### Films that contain iridium: surface energy and work function

For 11 films that contain iridium I calculated the surface energy and work function with LDA, running the calculations in VASP 6.6.1. The table lists the results.

| crystal | crystal structure | film | surface energy (J/m²) | work function (eV) |
|---|---|---|---|---|
| In2CuIrSn2(11-20) | R-3m | 9.0 Å | 0.953 | 4.6 |
| IrMo(11-20) | WC type | 5.5 Å | 3.442 | 4.8 |
| AlIr(11-20) | R-3m | 4.2 Å | 2.555 | 4.6 |
| Pd3Ir(10-10) | P-3m1 | 4.7 Å | 1.996 | 5.6 |
| Au2PtIr(11-20) | P-6m2 | 6.9 Å | 1.846 | 5.4 |
| TiIrO4(100) | Cmmm | 6.4 Å | 1.530 | 5.9 |
| IrSbS(100) | Pmn2_1 | 9.6 Å | 1.743 | 5.3 |
| YIr2Si2(100) | I4/mmm | 6.0 Å | 2.424 | 4.7 |
| PtIrGe2(100) | Pmn2_1 | 3.6 Å | 1.347 | 5.0 |
| Ir5Ru(010) | C2/m | 4.0 Å | 3.476 | 5.2 |
| CoIr(11-20) | R-3m | 6.5 Å | 3.263 | 5.0 |

Of all the crystals here, Ir5Ru(010) has the highest surface energy (3.476 J/m²) and In2CuIrSn2(11-20) the lowest surface energy (0.953 J/m²). In this table I see no clear relation between the surface energy and the work function.